Volume per atom, density and minimum direct gap of crystals that contain tellurium

The table lists the volume per atom, density and minimum direct gap of 7 crystals that contain tellurium, calculated with LDA in CP2K 2026.2. Unlike the other columns, the mean atomic mass follows directly from the formula.

```json
[
  {"crystal": "KYTe2", "structure": "R-3m", "volume per atom (Å³)": 32.822, "mean atomic mass (u)": 96, "density (g/cm³)": 4.847, "minimum direct gap (eV)": 2.01},
  {"crystal": "ZnCdHgTe3", "structure": "Imm2", "volume per atom (Å³)": 31.505, "mean atomic mass (u)": 127, "density (g/cm³)": 6.687, "minimum direct gap (eV)": 0.32},
  {"crystal": "Y2GeSb2Te7", "structure": "P3m1", "volume per atom (Å³)": 30.497, "mean atomic mass (u)": 116, "density (g/cm³)": 6.294, "minimum direct gap (eV)": 0.55},
  {"crystal": "Bi2Te2S", "structure": "R3m", "volume per atom (Å³)": 29.830, "mean atomic mass (u)": 141, "density (g/cm³)": 7.851, "minimum direct gap (eV)": 0.40},
  {"crystal": "Ge2SnTe3", "structure": "Cm", "volume per atom (Å³)": 27.653, "mean atomic mass (u)": 108, "density (g/cm³)": 6.473, "minimum direct gap (eV)": 0.38},
  {"crystal": "AlGaCu2Te4", "structure": "I-4", "volume per atom (Å³)": 26.451, "mean atomic mass (u)": 92, "density (g/cm³)": 5.761, "minimum direct gap (eV)": 0.70},
  {"crystal": "Sc4Te3Se3", "structure": "C2/m", "volume per atom (Å³)": 25.724, "mean atomic mass (u)": 80, "density (g/cm³)": 5.161, "minimum direct gap (eV)": 0.24}
]
```

Of all entries, Bi2Te2S reaches the highest density (7.851 g/cm³), while KYTe2 stays at the lowest (4.847 g/cm³). The table shows a tendency for the density to increase with the mean atomic mass. KYTe2 and AlGaCu2Te4 go against this tendency: KYTe2 has the higher mean atomic mass (96 u against 92 u), yet its density is lower (4.847 g/cm³ against 5.761 g/cm³). We compare the two factors of the density. The mean atomic mass of KYTe2 is higher, which raises its density, but its volume per atom of 32.822 Å³ exceeds the 26.451 Å³ of AlGaCu2Te4 by enough that KYTe2 is still the less dense crystal.